We calculate the density of states near the Fermi level and maximum atomic spin moment of 7 crystals that contain ruthenium with PBEsol, using VASP, and collect the results in the table below.

```
crystal	structure	DOS within 0.2 eV of the Fermi level (states/eV per atom)	max. spin moment of an atom (μB)
MnCoRu2Ge2	P3m1	0.471	3.10
Ba2HfRuO6	Fm-3m	0.276	1.36
KRu2BiO6	Imm2	0.598	0.96
HgRu4Pb	P-6m2	1.234	0.86
La2ScRuO6	I4/m	0.429	0.74
Al3CoPtRu	P4mm	0.344	0.30
NiPt2RuSi4	Pm	0.360	0.18
```

For these crystals, knowing the maximum atomic spin moment tells us little about the density of states near the Fermi level.